The table lists static permittivity and band gap for 10 crystals that contain nitrogen, calculated with PBEsol in Quantum ESPRESSO.

```
crystal            static relative permittivity  band gap (eV)
ScInN2 (Pmm2)                              45.7            1.4
ZrTi2Zn3N6 (P31m)                         100.5            1.4
HfZnN2 (R-3m)                              68.9            1.6
Zr2TiZn3N6 (P31m)                          52.9            1.7
MgGa2GeN4 (I-4)                            10.0            2.0
YAl3N4 (Cm)                                10.9            2.4
Si5SnN8 (R-3m)                             14.2            2.4
KN3 (P4/mmm)                                6.5            3.5
Si3N4 (I-43d)                               9.5            4.0
MgSiN2 (R-3m)                              15.6            4.3
```

The highest static permittivity belongs to ZrTi2Zn3N6 (100.5), the lowest to KN3 (6.5). Broadly, a crystal with a larger band gap has a lower static permittivity.

An exception: MgSiN2 has the larger band gap (4.3 eV against 2.0 eV for MgGa2GeN4) but a higher static permittivity (15.6 against 10.0). For the 3 entries that contain zinc, the mean static permittivity comes to 74.1, compared with 16.1 for the rest.

PBEsol usually gives band gaps smaller than measured.